Calculated minimum direct gaps of crystals of space group P-3m1

This table covers 8 crystals of space group P-3m1. Their minimum direct gaps were calculated with SCAN using VASP 6.6.1. Structural relaxation preceded these calculations and was done with PBEsol. Being fixed by the formula, the mean atomic mass is listed for reference and was not calculated.

| crystal | minimum direct gap (eV) | mean atomic mass (u) |
|---|---|---|
| LaIn2BiO6 | 2.75 | 67.4 |
| Mg2SnO4 | 2.55 | 33.0 |
| KTlCl2 | 4.09 | 78.6 |
| LaIn2SbO6 | 2.59 | 58.6 |
| AlGa2InO6 | 2.79 | 37.7 |
| Mg2SiO4 | 5.47 | 20.1 |
| LaScIn2O6 | 2.55 | 51.0 |
| Mg2GeO4 | 4.04 | 26.5 |

In this set, the minimum direct gap does not follow the mean atomic mass in any recognizable way. A mean minimum direct gap of 2.67 eV holds for the 4 crystals that contain indium. For the remaining crystals it is 4.04 eV.